## Crystals of space group P4_2/mnm that contain oxygen: band gaps

Listed below are 13 crystals of space group P4_2/mnm that contain oxygen with their band gaps. The values were calculated in VASP at the SCAN level. All crystals were taken in structures that had already been relaxed with PBEsol. The mean atomic mass was obtained from the formula of each crystal, not from the calculations.

```
crystal,mean atomic mass (u),band gap (eV)
VO2,27.65,0.00
CrO2,28.00,0.00
MoO2,42.65,0.00
WO2,71.95,0.00
NbO2,41.63,0.00
MnO2,28.98,0.47
Ta2CoO6,57.43,1.82
GeO2,34.88,2.19
TiO2,26.62,2.25
MgTa2O6,53.58,3.30
ZrO2,41.07,4.13
HfO2,70.16,4.41
SiO2,20.03,6.23
```

Within this table, no clear connection was found between the mean atomic mass of a crystal and its band gap. Similar mean atomic masses did not mean similar band gaps. NbO2 and ZrO2 had mean atomic masses of 41.63 u and 41.07 u but band gaps of 0.00 eV and 4.13 eV.